For 10 crystals of space group R3m, the volume per atom and maximum zone-centre phonon frequency without LO shift listed here were calculated with PBEsol, using the unnamed plane-wave code.

| crystal | volume per atom (Å³) | max. phonon at Γ, no LO shift (cm⁻¹) |
|---|---|---|
| MgZnSeS | 22.5 | 345.1 |
| Al4SbP3 | 22.4 | 437.5 |
| Al7As6P | 22.5 | 437.3 |
| WMoGe | 15.6 | 243.0 |
| HfVN2 | 12.5 | 540.5 |
| Al7Sb2As2P3 | 23.4 | 447.6 |
| AlN | 10.5 | 843.8 |
| Al4GaSb5 | 29.1 | 325.4 |
| V2GaC | 11.6 | 723.0 |
| Hg5Te4Se | 33.3 | 158.3 |

With 33.3 Å³, Hg5Te4Se has the largest volume per atom in the table, and AlN has the smallest, at 10.5 Å³. A larger volume per atom is, for the most part, accompanied by a lower maximum zone-centre phonon frequency without LO shift. Against this tendency, Al7Sb2As2P3 has a larger volume per atom than WMoGe (23.4 Å³ against 15.6 Å³) but a higher maximum zone-centre phonon frequency without LO shift (447.6 cm⁻¹ against 243.0 cm⁻¹). On average, the volume per atom is 25.0 Å³ for the 3 crystals that contain antimony, against 18.4 Å³ for the rest.